## Films with (11-20) faces and their minimum direct gap and electron affinity

For 7 films with (11-20) faces, the minimum direct gap and electron affinity were calculated with HISS using the unnamed plane-wave code and are given below. The geometries were taken from an earlier relaxation with HSE06.

```
crystal,crystal structure,film,minimum direct gap (eV),electron affinity (eV)
ZrZnN2(11-20),P3m1,4.9 Å,3.3,1.741
Mg2CdHgTe4(11-20),P3m1,4.6 Å,3.3,3.031
ZnInAsSe(11-20),R3m,4.2 Å,2.9,3.221
Zn2Cd2SeS3(11-20),R3m,10.0 Å,3.1,3.701
ZnTe(11-20),P6_422,7.1 Å,1.5,3.869
Al2Ga3SbP4(11-20),R3m,7.9 Å,2.1,3.979
Y2ZnNiO6(11-20),R-3,5.4 Å,2.7,5.381
```

In most cases, the minimum direct gap is smaller where the electron affinity is larger. The tendency is not followed by Y2ZnNiO6(11-20) and ZnTe(11-20). Although the electron affinity of Y2ZnNiO6(11-20) is larger (5.381 eV against 3.869 eV), its minimum direct gap is larger than that of ZnTe(11-20) (2.7 eV against 1.5 eV). With 5.381 eV, the electron affinity of Y2ZnNiO6(11-20) is the largest in the table. That of ZrZnN2(11-20), 1.741 eV, is the smallest.